Each row gives one of 9 films with (10-10) faces that contain sulfur, with the surface energy and mean nearest-neighbour distance calculated with MACE-MPA-0 in MACE 0.3.16.

```
crystal               crystal structure    film  surface energy (J/m²)  mean nearest-neighbour distance (Å)
Sn3Se2S(10-10)                    P-3m1  14.4 Å                   0.17                                2.766
Zn2CdHg3Se3S3(10-10)               P31m   6.2 Å                   0.20                                2.437
TiTl2As2S6(10-10)                   P-3   5.7 Å                   0.20                                2.440
PbSnS2(10-10)                      R-3m   7.3 Å                   0.23                                2.691
CoNiS2(10-10)                     P-3m1   8.7 Å                   0.40                                2.269
NiS(10-10)                    NiAs type   8.8 Å                   0.54                                2.346
TiS(10-10)                    NiAs type   5.6 Å                   0.86                                2.429
NaNbS2(10-10)                  P6_3/mmc   8.9 Å                   0.94                                2.560
Hf2S(10-10)                    P6_3/mmc   8.7 Å                   1.77                                2.578
```

Hf2S(10-10) has the highest surface energy in the table (1.77 J/m²). The lowest belongs to Sn3Se2S(10-10) (0.17 J/m²). The surface energy and the mean nearest-neighbour distance vary here without a clear connection.